## Computed formation energy and mean nearest-neighbour distance for a set of crystals that contain tungsten

This table gives formation energy and mean nearest-neighbour distance for 7 crystals that contain tungsten. The values are not measured. They were calculated with rVV10, using the unnamed plane-wave code. Unlike the other columns, the mean atomic mass is fixed by the formula and needs no calculation.

```
crystal           formation energy (eV/atom)  mean nearest-neighbour distance (Å)  mean atomic mass (u)
ZnWO4 (I4_1/a)                       −2.0090                                1.863                    52
TaWS4 (P-3m1)                        −1.0111                                2.469                    82
NbW2S6 (Cm)                          −0.9898                                2.445                    73
NbW2MoS8 (P-6m2)                     −0.9728                                2.454                    68
WSnS4 (P-6m2)                        −0.4493                                2.538                    72
WMoSn2S8 (Pmm2)                      −0.4313                                2.476                    64
W2Te3Se (P-6m2)                      −0.0710                                2.722                   138
```

The formation energy is highest for W2Te3Se, at −0.0710 eV/atom, and lowest for ZnWO4, at −2.0090 eV/atom. The mean nearest-neighbour distance and the formation energy tend to rise together: a larger mean nearest-neighbour distance usually goes with a higher formation energy. Compare TaWS4 and NbW2S6. TaWS4 has the larger mean nearest-neighbour distance, 2.469 Å against 2.445 Å. Its formation energy, however, is lower: −1.0111 eV/atom against −0.9898 eV/atom.